## Elastic constant C11, Debye temperature, shear modulus and lattice parameter a for a set of crystals with the cubic perovskite structure

This table contains elastic constant C11, Debye temperature, shear modulus and lattice parameter a of 10 crystals with the cubic perovskite structure. The values come from CHGNet 0.3.0 calculations run in the chgnet package.

| crystal | C11 (GPa) | elastic Debye temperature (K) | shear modulus (GPa) | a (Å) |
|---|---|---|---|---|
| SrRuO3 | 224.19 | 385 | 44.34 | 3.9833 |
| MgSnO3 | 310.96 | 465 | 51.48 | 4.0288 |
| BaTaO3 | 224.01 | 319 | 45.52 | 4.1322 |
| BaNbO3 | 231.16 | 381 | 49.30 | 4.1527 |
| CaSnO3 | 328.16 | 522 | 70.51 | 4.0667 |
| BaSnO3 | 209.60 | 380 | 53.75 | 4.1876 |
| BaMoO3 | 132.23 | 252 | 21.38 | 4.1551 |
| SrSnO3 | 279.65 | 466 | 68.88 | 4.1145 |
| SrNbO3 | 281.78 | 437 | 54.17 | 4.0875 |
| CsSnF3 | 58.92 | 184 | 11.12 | 4.7654 |

CaSnO3 has the highest Debye temperature, at 522 K. CsSnF3 has the lowest, at 184 K. A higher Debye temperature mostly goes with a higher elastic constant C11 in this table. The tendency does not hold for SrRuO3 compared with BaNbO3. With Debye temperature values of 385 K and 381 K, their elastic constants C11 are 224.19 GPa and 231.16 GPa, so the elastic constant C11 of SrRuO3 is lower. Replacing one element by the next member of its group does not shift the Debye temperature consistently: MgSnO3 465 K, CaSnO3 522 K, SrSnO3 466 K, BaSnO3 380 K.